The table below lists the calculated band gaps of 19 crystals that contain aluminium, obtained with B3LYP in VASP. We used crystal structures relaxed earlier with r2SCAN. Only the mean atomic mass is not computed here. It is fixed by the formula of each crystal.

```
crystal,structure,mean atomic mass (u),band gap (eV)
Sc2AlGaO6,Cm,28.26,4.853
AlGaIn2O6,Cm,42.23,3.360
KAlF4,I-4m2,23.68,9.092
Sc2AlGaO6,P-6m2,28.26,5.352
Al4In2SbAs3P2,Cm,62.17,1.967
Mg3Sc2Al3InO12,Cm,26.22,5.825
AlGaIn4As3P3,Cm,72.81,1.369
AlGaIn2N4,I-4,47.80,2.532
Al2BN3,P3m1,17.80,6.348
AlIn2Sb3,Imm2,103.65,1.028
AlIn2P3,Imm2,58.26,2.426
AlIn5SbAs3P2,Cm,84.13,0.813
Al2CO,P-4m2,20.49,2.558
AlGa2In2AsP4,Cm,59.49,2.175
Al4As2PN,R3m,37.84,0.858
Y2Sc3Al3N8,Cm,31.61,2.388
Sc2AlIn3N6,P2/m,45.45,2.425
Al2Ga2Sb3As,R3m,79.20,1.309
AlGaIn3AsP4,Cm,64.00,1.941
```

At one end of the range sits KAlF4, with a band gap of 9.092 eV. At the other end is AlIn5SbAs3P2, with 0.813 eV. Broadly, crystals with a larger band gap tend to have a lower mean atomic mass. Still, there are departures from the trend, such as Al4In2SbAs3P2 and Al4As2PN. Here Al4In2SbAs3P2 has the larger band gap, at 1.967 eV against 0.858 eV, while its mean atomic mass is higher, at 62.17 u against 37.84 u. Likewise, the band gap of Sc2AlGaO6 (P-6m2) (5.352 eV) is larger than that of Al2CO (2.558 eV), even though the mean atomic mass of Sc2AlGaO6 (P-6m2) is higher: 28.26 u against 20.49 u. As with any such study, the calculations do not show which of these crystals can be made, and some of them have only ever existed on paper.